This table lists the net spin moment per atom and band gap on the k-point mesh of 8 crystals that contain lithium, calculated with r2SCAN in VASP. Structural relaxation was carried out separately, with PBE+U, before the properties were computed. Gaps under 0.1 eV are given as zero.

```
crystal       structure  net moment per atom (μB)  gap on the k-point mesh (eV)
LiCrPbF6          P-31c                     0.333                           3.1
LiCrHgF6          P-31c                     0.333                           2.2
Na3Li2CoF8         R-3m                     0.286                           1.1
Li2NbMn3O8           Cc                     0.000                           1.0
LiFeAgO2           C2/c                     0.000                           0.9
Li4Ti5Ni3O16         Cm                     0.143                           0.3
Li2V3BiO8          C2/c                     0.000                           0.2
LiV6O15              Cm                     0.045                           0.0
```

Separating the 5 crystals that contain oxygen from the others gives mean values of the net spin moment per atom of 0.038 μB and 0.317 μB, respectively. A larger net spin moment per atom goes, for most of the crystals, with a larger band gap on the k-point mesh. One case that departs from this is Li4Ti5Ni3O16, whose net spin moment per atom of 0.143 μB exceeds the 0.000 μB of Li2NbMn3O8, while its band gap on the k-point mesh of 0.3 eV is smaller than the 1.0 eV of Li2NbMn3O8. Users should be aware that some crystals in this set exist only on paper, and that calculations of this kind do not show whether every crystal can be made.